## Minimum optical phonon frequency, maximum zone-centre phonon frequency without LO shift and density across crystals of three elements

The numbers below are calculated, not measured: minimum optical phonon frequency, maximum zone-centre phonon frequency without LO shift and density for 10 crystals of three elements, obtained with rigid-ion Morse in LAMMPS 22 Jul 2025.

| crystal | structure | min. optical phonon at Γ (cm⁻¹) | max. phonon at Γ, no LO shift (cm⁻¹) | density (g/cm³) |
|---|---|---|---|---|
| Zn3SiO5 | R3m | −134.0 | 1067.08 | 4.9 |
| SiGeO4 | Cmmm | 189.1 | 1002.94 | 5.1 |
| Zr3GeO8 | Immm | 132.0 | 1000.39 | 5.5 |
| ZrGeO4 | Pmn2_1 | 95.4 | 958.32 | 5.7 |
| GeSn3O8 | Cmmm | 166.9 | 890.24 | 6.8 |
| Mg2SnO4 | P-3m1 | −143.8 | 807.65 | 4.4 |
| Li2SnO3 | Cmc2_1 | 46.6 | 770.17 | 4.2 |
| Mg4MnO5 | R-3m | 116.7 | 700.63 | 3.9 |
| Zn5NiO6 | P3m1 | 55.9 | 658.97 | 5.7 |
| Zn5CoO6 | Cm | 96.5 | 658.66 | 5.7 |

There is no clear trend linking maximum zone-centre phonon frequency without LO shift and minimum optical phonon frequency among the entries here. If you sort by maximum zone-centre phonon frequency without LO shift, Zn3SiO5 comes out on top with 1067.08 cm⁻¹ and Zn5CoO6 at the bottom with 658.66 cm⁻¹. Averaged over the 4 crystals that contain germanium, the maximum zone-centre phonon frequency without LO shift comes to 962.97 cm⁻¹, compared with 777.19 cm⁻¹ for the remaining ones. The phonon frequencies are listed below. Where a value is negative, it stands for an imaginary frequency, which tells us that the structure is not stable in the form given here.